## Fermi velocity and mean nearest-neighbour distance computed for a set of crystals of space group R3m

Below are calculated Fermi velocity and mean nearest-neighbour distance for 12 crystals of space group R3m. The method throughout is PBEsol, and the code is VASP.

```
crystal   mean Fermi velocity (×10⁵ m/s)  mean nearest-neighbour distance (Å)
CaZrPI                               1.9                                2.752
HfGe2Sn                              2.8                                2.640
TaSiGe2                              2.9                                2.422
SrHfBiSb                             6.1                                3.014
CdGeP2                               3.8                                2.362
NiAgAsCl                             2.8                                2.391
CuPS2                                2.7                                2.190
ZrHfN2                               6.3                                2.102
NbVSiN                               3.1                                2.183
MgSnSb2                              3.7                                2.780
TiMoN                                3.7                                2.068
HfSiGe2                              2.2                                2.452
```

The highest Fermi velocity belongs to ZrHfN2, with 6.3 ×10⁵ m/s, and the lowest Fermi velocity to CaZrPI, with 1.9 ×10⁵ m/s. We see no clear connection between the Fermi velocity and the mean nearest-neighbour distance in these crystals.